Calculations with r2SCAN in the unnamed code gave the electron affinity, ionisation energy and band gap shown here. The table contains 7 films that contain oxygen. Atomic positions and cells were relaxed beforehand with PBEsol.

| crystal | crystal structure | film | electron affinity (eV) | ionisation energy (eV) | band gap (eV) |
|---|---|---|---|---|---|
| Mg9Zn4Sn2O15(100) | – | 13 Å, Sn at the surface | 4.26 | 5.20 | 0.94 |
| WTeO6(10-10) | R-3 | 4.4 Å | 7.60 | 9.11 | 1.51 |
| Ba2LaTaO6(010) | C2/m | 6.0 Å | 1.97 | 4.70 | 2.73 |
| GeTe2O6(010) | P2_1/c | 13.8 Å | 4.06 | 7.05 | 2.99 |
| MgO(10-10) | – | 12 Å, Mg at the surface | 1.76 | 5.48 | 3.72 |
| SbPO4(010) | P2_1/m | 14.6 Å | 2.90 | 7.06 | 4.16 |
| YAlO3(11-20) | R-3c | 5.3 Å | 1.96 | 6.62 | 4.66 |

The largest electron affinity in the table belongs to WTeO6(10-10), at 7.60 eV. The smallest belongs to MgO(10-10), at 1.76 eV. The electron affinity mostly falls as the band gap rises. Crystals with a larger band gap usually show a smaller electron affinity. Against the trend, the electron affinity of WTeO6(10-10) is larger than that of Mg9Zn4Sn2O15(100), at 7.60 eV against 4.26 eV. This holds although the band gap of WTeO6(10-10) is larger, at 1.51 eV against 0.94 eV.